Take 9 crystals that contain yttrium. Their band gaps were worked out with r2SCAN in GPAW 26.7.0, and that is what the table shows. Before any of this, the structures had been relaxed with a different method, PBEsol. The mean atomic mass is just the formula worked out, not something the calculations produce.

| crystal | structure | band gap (eV) | mean atomic mass (u) |
|---|---|---|---|
| YHg | CsCl type | 0.00 | 144.75 |
| YZn | CsCl type | 0.00 | 77.14 |
| YCrGe3 | P6_3/mmc | 0.00 | 71.76 |
| Y2InN3 | P-3m1 | 1.74 | 55.78 |
| YAl3Ni2 | P6/mmm | 0.00 | 47.87 |
| YScTaNbO8 | P2 | 4.20 | 44.64 |
| LaYAl2O6 | Imm2 | 4.73 | 37.78 |
| YAlN2 | P3m1 | 2.28 | 35.98 |
| YVO4 | I4_1/a | 3.12 | 33.97 |

Of the crystals here, 3 contain oxygen. Their mean band gap is 4.02 eV, against 0.67 eV for the others. On the whole, the higher the mean atomic mass, the smaller the band gap, as a rule rather than without fail. Compare YScTaNbO8 with YAlN2. The mean atomic mass is higher for YScTaNbO8 (44.64 u against 35.98 u), but the band gap of YScTaNbO8 is larger (4.20 eV against 2.28 eV).